We calculated the mean nearest-neighbour distance and minimum direct gap of 9 films that contain nitrogen with r2SCAN+D4, using the unnamed plane-wave code. The results are shown in the table below.

| crystal | crystal structure | film | mean nearest-neighbour distance (Å) | minimum direct gap (eV) |
|---|---|---|---|---|
| CsCN(010) | Amm2 | 14.4 Å | 1.864 | 5.2 |
| AlN(11-20) | wurtzite | 6.3 Å | 1.813 | 3.4 |
| Al2BN3(100) | Cmc2_1 | 8.9 Å | 1.681 | 3.2 |
| Si3N4(0001) | P6_3/m | 7.3 Å | 1.671 | 2.4 |
| Zn2GaNO2(100) | Cmc2_1 | 14.4 Å | 1.908 | 1.8 |
| Ga2PN(11-20) | P3m1 | 7.0 Å | 1.993 | 1.4 |
| Sr2NF(001) | Fd-3m | 10.6 Å | 2.541 | 1.1 |
| In3P2N(11-20) | P3m1 | 5.9 Å | 2.318 | 1.0 |
| Ga5AsP3N(100) | Imm2 | 7.5 Å | 2.215 | 0.8 |

In this table, a larger minimum direct gap mostly comes with a smaller mean nearest-neighbour distance. We should read this as a tendency, since not every pair of crystals follows it. We can see an exception when we compare CsCN(010) with Si3N4(0001). CsCN(010) has the larger minimum direct gap (5.2 eV against 2.4 eV), and yet its mean nearest-neighbour distance of 1.864 Å is larger than the 1.671 Å of Si3N4(0001). Let us look at one more case that does not follow the pattern. For Sr2NF(001) the minimum direct gap is 1.1 eV and for Ga5AsP3N(100) it is 0.8 eV, so Sr2NF(001) has the larger minimum direct gap. Even so, its mean nearest-neighbour distance of 2.541 Å is larger than the value of 2.215 Å for Ga5AsP3N(100). The crystal with the largest minimum direct gap is CsCN(010) (5.2 eV), and the one with the smallest minimum direct gap is Ga5AsP3N(100) (0.8 eV). On average, the minimum direct gap is 1.1 eV for the 3 crystals that contain phosphorus and 2.9 eV for all the others.